Band gaps of crystals of space group P-4m2 that contain nitrogen

Using Elk, the band gaps were calculated at the LDA level for 7 crystals of space group P-4m2 that contain nitrogen, and the values are summarised in the following table. Prior to these calculations, all structures were relaxed with PBEsol. It should be borne in mind that the mean atomic mass is determined by the formula and not by the calculations.

| crystal | mean atomic mass (u) | band gap (eV) |
|---|---|---|
| ScAlN2 | 25.0 | 2.046 |
| GaAlN2 | 31.2 | 2.863 |
| Ga2PN | 46.1 | 0.000 |
| In2AsN | 79.6 | 0.000 |
| NaHfCuN2 | 58.6 | 0.413 |
| NaTiCuN2 | 32.5 | 1.111 |
| AlBN2 | 16.5 | 2.966 |

Crystals with a higher mean atomic mass generally have a smaller band gap. This tendency is not without exceptions. GaAlN2 has a higher mean atomic mass than ScAlN2 (31.2 u against 25.0 u), yet its band gap is larger (2.863 eV against 2.046 eV). Averaged over the 3 crystals that contain aluminium, the band gap is 2.625 eV. For the other crystals the mean is 0.381 eV.